**Maximum atomic spin moments across crystals that contain ruthenium**

For this table we took 11 crystals that contain ruthenium and ran LDA calculations in SIESTA to get their maximum atomic spin moments. We did not relax the structures in these runs. That had been done beforehand with PBEsol. The mean atomic mass was simply worked out from each formula and was not part of the calculated results.

| crystal | structure | mean atomic mass (u) | max. spin moment of an atom (μB) |
|---|---|---|---|
| Ta4Co4NiRu | P4/mmm | 112 | 0.001 |
| Fe2PtRu | P4/mmm | 102 | 2.403 |
| TiTaCoRu | P4mm | 97 | 0.000 |
| MnAlRu2 | Heusler | 71 | 2.309 |
| TiCoNiRu | F-43m | 67 | 1.641 |
| Co4Ni2Ru | Cm | 65 | 1.403 |
| Fe6Ru | C2/m | 62 | 2.284 |
| HfCrRuN3 | I4mm | 62 | 2.525 |
| HfVRuN3 | I4mm | 62 | 0.503 |
| HfRuSn2O6 | I4/m | 61 | 1.068 |
| CaRuO3 | I4/mcm | 38 | 0.189 |

Here maximum atomic spin moment did not follow mean atomic mass in either direction in any clear way.

Whether each of these crystals can be made was not something these calculations could answer, and some of them exist only on paper.